I calculated the surface energy and maximum atomic spin moment of 8 films with (10-10) faces with PBE, using GPAW, and the table lists the results.

\begin{tabular}{lrrrr}
\hline
crystal & crystal structure & film & surface energy (J/m²) & max. spin moment of an atom (μB) \\
\hline
CoCu(10-10) & NiAs type & 6.5 Å & 1.8 & 1.721 \\
CrAgO2(10-10) & R-3m & 5.2 Å & 1.3 & 3.030 \\
Al2Co(10-10) & P-3m1 & 7.1 Å & 1.2 & 1.550 \\
ZnCo(10-10) & NiAs type & 6.8 Å & 1.2 & 1.539 \\
MnSb(10-10) & NiAs type & 10.6 Å & 0.8 & 3.324 \\
MnBi(10-10) & NiAs type & 7.5 Å & 0.6 & 3.534 \\
MnFeTe2(10-10) & P-3m1 & 10.8 Å & 0.5 & 3.619 \\
RbMnBr3(10-10) & P6\_3/mmc & 19.8 Å & 0.1 & 4.306 \\
\hline
\end{tabular}

The surface energy ranges from 0.1 J/m² for RbMnBr3(10-10) to 1.8 J/m² for CoCu(10-10). On the whole, the maximum atomic spin moment is smaller where the surface energy is higher. The maximum atomic spin moment of CoCu(10-10) is larger than that of ZnCo(10-10) (1.721 μB against 1.539 μB), even though CoCu(10-10) has the higher surface energy (1.8 J/m² against 1.2 J/m²). A mean surface energy of 0.5 J/m² for the 4 crystals that contain manganese stands against a mean of 1.4 J/m² for all others.